For 6 crystals of space group Fdd2 that contain germanium, the lattice parameter a and lattice parameter b were calculated with r2SCAN using VASP 6.6.1. The results are collected in the following table. The mean atomic mass is obtained from the composition and does not depend on the calculations.

```
crystal,mean atomic mass (u),a (Å),b (Å)
TiSiGe,49.53,4.9115,8.6418
WSiGe,94.85,4.6615,9.0617
VSiGe,50.55,4.6373,8.4904
HfSiGe,93.07,5.1181,8.9649
TaSiGe,93.89,4.8647,8.6713
MoSiGe,65.55,4.6916,8.7753
```

There is a general tendency for the mean atomic mass to be higher in crystals with a larger lattice parameter b. Not every pair follows the trend, however. TiSiGe has a larger lattice parameter b than VSiGe, with 8.6418 Å compared with 8.4904 Å, but its mean atomic mass of 49.53 u is lower than the 50.55 u of VSiGe.